# Formation energy, density and minimum direct gap for crystals of four elements

Calculations with PBEsol in the unnamed code provided the formation energy, density and minimum direct gap for the 14 crystals of four elements in the following table.

| crystal | structure | formation energy (eV/atom) | density (g/cm³) | minimum direct gap (eV) |
|---|---|---|---|---|
| LaLuGa2O6 | I-42m | −2.69 | 8.19 | 3.8 |
| Ba2CaSn3O9 | Cmmm | −2.25 | 6.61 | 1.4 |
| La2I2NCl | P-4m2 | −1.42 | 5.70 | 1.4 |
| KScHf2O6 | I-42m | −3.15 | 7.13 | 3.3 |
| Cs2Ba2Br3Cl3 | Pmm2 | −2.23 | 3.35 | 4.2 |
| BaTi2PbO6 | P4/mmm | −2.79 | 7.25 | 1.9 |
| BaSrZr2O6 | I-42m | −3.37 | 5.92 | 3.6 |
| B3AsPN | P3m1 | −0.07 | 4.07 | 0.2 |
| Ta2NbPO10 | Pmm2 | −2.40 | 6.73 | 0.9 |
| Ca2TiSnO6 | P4/mmm | −2.66 | 4.67 | 2.5 |
| Ba2Zn3As2O2 | I4/mmm | −1.32 | 6.49 | 0.3 |
| LaNb2InO7 | I-4m2 | −2.65 | 5.26 | 1.1 |
| ZrHfTi2S8 | Pm | −1.42 | 4.73 | 0.4 |
| K2TaVO6 | Amm2 | −2.52 | 5.49 | 2.3 |

On the whole, the formation energy runs against the minimum direct gap, with a larger minimum direct gap usually accompanied by a lower formation energy. For Cs2Ba2Br3Cl3 and BaTi2PbO6, the tendency is reversed. Although Cs2Ba2Br3Cl3 has the larger minimum direct gap (4.2 eV against 1.9 eV), its formation energy of −2.23 eV/atom is higher than that of BaTi2PbO6, −2.79 eV/atom. Of all entries, Cs2Ba2Br3Cl3 has the largest minimum direct gap (4.2 eV) and B3AsPN the smallest (0.2 eV).